Below are 10 films with (010) faces that contain arsenic with their surface energy and ionisation energy. All values are calculated: r2SCAN, run in the unnamed plane-wave code.

```
crystal            crystal structure    film  surface energy (J/m²)  ionisation energy (eV)
Al6SbAs3P2(010)                   Cm  18.2 Å                  0.778                   5.353
GaInAsP(010)                      Cm   6.2 Å                  0.626                   5.572
Al2GaInSbAs3(010)                 Cm  10.4 Å                  0.660                   5.248
La5As4P(010)                    Immm   6.1 Å                  0.622                   3.738
Al2GaAsP2(010)                  Imm2   3.9 Å                  0.737                   5.875
Ga3In3Sb2As4(010)                 Cm  12.8 Å                  0.577                   4.778
ZnSnAsP(010)                      Cc  12.2 Å                  0.732                   5.215
Al2Ga2AsP3(010)                   Cm   7.9 Å                  0.911                   5.720
In3Sb2As(010)                   Imm2  13.8 Å                  0.440                   4.809
Al5As2P3(010)                   Imm2   9.8 Å                  0.883                   5.900
```

The surface energy and the ionisation energy tend to rise together in this table. La5As4P(010) and In3Sb2As(010) go against this. La5As4P(010) has the higher surface energy (0.622 J/m² against 0.440 J/m²), yet its ionisation energy is lower: 3.738 eV against 4.809 eV.